# Computed formation energy, volume per atom and maximum atomic spin moment for crystals that contain gallium

Calculations with PBE+U in VASP provided the formation energy, volume per atom and maximum atomic spin moment of the 12 crystals that contain gallium listed here. Only the chemical formula is needed for the mean atomic mass, so it is not a result of the calculations.

```
crystal,structure,formation energy (eV/atom),mean atomic mass (u),volume per atom (Å³),max. spin moment of an atom (μB)
Eu3Ga2Fe6,Im-3m,0.086,84.6,17.4,6.8
Gd2Ga6AuSi4,R-3m,-0.269,80.2,20.6,6.9
Gd8Ga3Co,P6_3mc,-0.330,127.2,26.4,7.0
Gd2Ga9Ru3,Cmcm,-0.509,88.9,17.2,6.9
GdGa7Ir3,R-3c,-0.519,111.1,17.5,6.9
Gd3Ga5Pt2Ge4,Immm,-0.547,107.2,19.5,6.9
Eu5Ga3Pt2,Cmcm,-0.609,135.9,28.5,6.8
BaGa2Ni2O7,C2/c,-1.845,42.2,15.3,2.0
RbMnGaO4,Imm2,-1.892,39.2,18.4,3.1
SrGaFeO4,Pnma,-2.311,39.6,11.6,4.3
AlGaFeO4,Imma,-2.426,30.9,10.4,3.7
Sr2MnGaF9,P2_1,-3.536,36.2,14.8,4.7
```

Of the crystals listed, Eu3Ga2Fe6 has the highest formation energy (0.086 eV/atom) and Sr2MnGaF9 the lowest (-3.536 eV/atom). As a tendency, the formation energy is higher for the crystals with a larger maximum atomic spin moment. Sr2MnGaF9 and BaGa2Ni2O7 run against this tendency. The maximum atomic spin moment is 4.7 μB for Sr2MnGaF9 and 2.0 μB for BaGa2Ni2O7, but the formation energy of Sr2MnGaF9, -3.536 eV/atom, is lower than that of BaGa2Ni2O7, -1.845 eV/atom. The 5 crystals that contain gadolinium have a mean formation energy of -0.435 eV/atom. For the others, the mean is -1.790 eV/atom.